Crystals of space group Amm2: minimum optical phonon frequency, Young's modulus and density

We calculated the minimum optical phonon frequency, Young's modulus and density of 11 crystals of space group Amm2. The method was MACE-MPA-0. The program was MACE 0.3.16. The results are collected in the table below.

| crystal | min. optical phonon at Γ (cm⁻¹) | Young's modulus (GPa) | density (g/cm³) |
|---|---|---|---|
| Ti5NbO10 | 36.08 | 91.1 | 4.3 |
| Li4Ru3MoP4 | 69.39 | 80.9 | 4.9 |
| In5Au3Sn3Sb | 17.78 | 18.3 | 8.4 |
| ZnBe3O4 | 106.08 | 188.3 | 3.8 |
| CaZrSi2 | 148.00 | 139.7 | 3.9 |
| KScNb2O6 | 42.50 | 145.1 | 4.5 |
| Ni2Cu3AgSn2 | 53.08 | 100.3 | 9.2 |
| Zn3Ni10Si3 | 72.16 | 168.1 | 7.9 |
| GaIn3SbAs3 | 37.55 | 52.7 | 5.3 |
| Ti3NiPd2Ge3 | 87.48 | 170.4 | 7.7 |
| CaCdPtSn | 56.31 | 66.0 | 8.5 |

A pattern appears when we sort by minimum optical phonon frequency. As the minimum optical phonon frequency becomes higher, the Young's modulus mostly becomes higher. Some crystals may break the pattern. Here is one exception. The minimum optical phonon frequency of Li4Ru3MoP4 is 69.39 cm⁻¹, and that of KScNb2O6 is 42.50 cm⁻¹. So Li4Ru3MoP4 has the higher minimum optical phonon frequency. But the Young's modulus of Li4Ru3MoP4 is lower: 80.9 GPa, compared with 145.1 GPa for KScNb2O6. Likewise, CaZrSi2 and Zn3Ni10Si3 do not fit the tendency. The minimum optical phonon frequency of CaZrSi2, 148.00 cm⁻¹, is higher than the 72.16 cm⁻¹ of Zn3Ni10Si3. Even so, CaZrSi2 has the lower Young's modulus. Its value is 139.7 GPa, while Zn3Ni10Si3 has 168.1 GPa. Take the 3 crystals that contain tin. Their minimum optical phonon frequency averages 42.39 cm⁻¹. The other crystals average 74.91 cm⁻¹.